### Table of Fermi velocity and density of states near the Fermi level for crystals of two elements

The Fermi velocity and density of states near the Fermi level given here for 8 crystals of two elements come from PW91+SOC calculations in FLEUR MaX-R8.1. All calculations use structures relaxed earlier with PBE. Unlike the other columns, the mean atomic mass comes from the formula alone.

```
crystal           mean atomic mass (u)  mean Fermi velocity (×10⁵ m/s)  DOS within 0.2 eV of the Fermi level (states/eV per atom)
AuPt (P4/mmm)                   196.03                            5.05                                                       0.73
W2Mo (Fmmm)                     154.54                            6.96                                                       0.52
LaTe (rock salt)                133.25                            5.93                                                       0.74
ZnPt (P4/mmm)                   130.23                           10.42                                                       0.23
LaSe (rock salt)                108.94                            6.33                                                       0.65
WN (WC type)                     98.92                            6.39                                                       0.55
LaS (rock salt)                  85.48                            6.73                                                       0.59
MoN (WC type)                    54.98                            6.04                                                       0.56
```

ZnPt has the highest Fermi velocity in the table (10.42 ×10⁵ m/s), AuPt the lowest Fermi velocity (5.05 ×10⁵ m/s). Density of states near the Fermi level and Fermi velocity tend to run opposite ways: a higher density of states near the Fermi level mostly means a lower Fermi velocity.

LaTe and AuPt run against the tendency. LaTe has the higher density of states near the Fermi level, 0.74 states/eV per atom against 0.73 states/eV per atom, yet the higher Fermi velocity, 5.93 ×10⁵ m/s against 5.05 ×10⁵ m/s. The Fermi velocity drops steadily as one element is replaced by the next heavier member of its group (LaS 6.73 ×10⁵ m/s, LaSe 6.33 ×10⁵ m/s, LaTe 5.93 ×10⁵ m/s).